## Computed mean nearest-neighbour distances for crystals of two elements

The following table summarizes the mean nearest-neighbour distances of 13 crystals of two elements, as calculated with Quantum ESPRESSO 7.5 at the RPBE level. No calculation is involved in the mean atomic mass, which is fixed by the formula of each compound.

| crystal | structure | mean nearest-neighbour distance (Å) | mean atomic mass (u) |
|---|---|---|---|
| ZnO | zinc blende | 2.0297 | 41 |
| AlRh | CsCl type | 2.6098 | 65 |
| ZnCu | CsCl type | 2.5910 | 64 |
| CaPt2 | cubic Laves | 2.9044 | 143 |
| TaW | Cmmm | 2.8057 | 182 |
| InRh | CsCl type | 2.8340 | 109 |
| InBi | zinc blende | 3.0039 | 162 |
| TaN | WC type | 2.2445 | 97 |
| MnCo | CsCl type | 2.4927 | 57 |
| ZnBe5 | P6/mmm | 2.2213 | 18 |
| ZnAu | CsCl type | 2.7829 | 131 |
| AlAs | zinc blende | 2.4987 | 51 |
| IrMo3 | P-6m2 | 2.7667 | 120 |

A tendency for the mean atomic mass to be higher in crystals whose mean nearest-neighbour distance is larger can be seen in the table. Contrary to this tendency, ZnCu has a larger mean nearest-neighbour distance than TaN (2.5910 Å against 2.2445 Å), while its mean atomic mass is lower (64 u against 97 u). Likewise, CaPt2 has a larger mean nearest-neighbour distance than TaW (2.9044 Å and 2.8057 Å, respectively), yet the mean atomic mass of CaPt2 is lower (143 u compared with 182 u). Although TaW and InRh have nearly equal values of the mean nearest-neighbour distance, 2.8057 Å and 2.8340 Å, the mean atomic mass is 182 u for TaW and 109 u for InRh.